### Crystals that contain nickel: Poisson's ratio and Young's modulus

Using MACE and MACE-MPA-0, I worked out the Poisson's ratio and Young's modulus of 13 crystals that contain nickel. The results are gathered in the table. The mean atomic mass is not a result of the calculations. I read it off the formula.

```
crystal     structure  Poisson's ratio  mean atomic mass (u)  Young's modulus (GPa)
Ni2CuTe4       spinel           0.3490                    99                  58.43
CrFeNiPt         Pmm2           0.2801                    90                 222.61
HfFeCoNi         P4mm           0.3647                    88                 121.72
NiCuPdSn       Pmn2_1           0.3624                    87                 113.92
Ni2CuSn          Ama2           0.3343                    75                 138.82
NiCu2Ag         P-3m1           0.3462                    73                 108.74
Co2NiPdGe4         Pm           0.3078                    72                 153.27
FeCoNi5Pd      P4/mmm           0.2915                    64                 258.16
CoNi2Cu4         Imm2           0.3127                    62                 172.89
Ni3PdSi4           Pm           0.3085                    49                 182.37
TiAlNiCu        F-43m           0.3250                    49                 157.71
MnCo2NiB4          Pm           0.2773                    34                 317.53
NiSiN2           P3m1           0.3394                    29                 142.15
```

The Poisson's ratios range from 0.2773 for MnCo2NiB4 up to 0.3647 for HfFeCoNi. The Young's modulus and the Poisson's ratio largely move against each other: the higher the one, the lower the other, as a rule. The tendency does not hold for HfFeCoNi compared with Ni2CuTe4. Although the Young's modulus of HfFeCoNi is higher (121.72 GPa against 58.43 GPa), its Poisson's ratio, 0.3647, is higher than the 0.3490 of Ni2CuTe4. CoNi2Cu4 and Co2NiPdGe4 also go against the trend. With 172.89 GPa, the Young's modulus of CoNi2Cu4 is higher than the 153.27 GPa of Co2NiPdGe4, but its Poisson's ratio is higher, at 0.3127 compared with 0.3078. If I separate the 6 crystals that contain copper from the others, their mean Poisson's ratio comes to 0.3383, compared with 0.3099.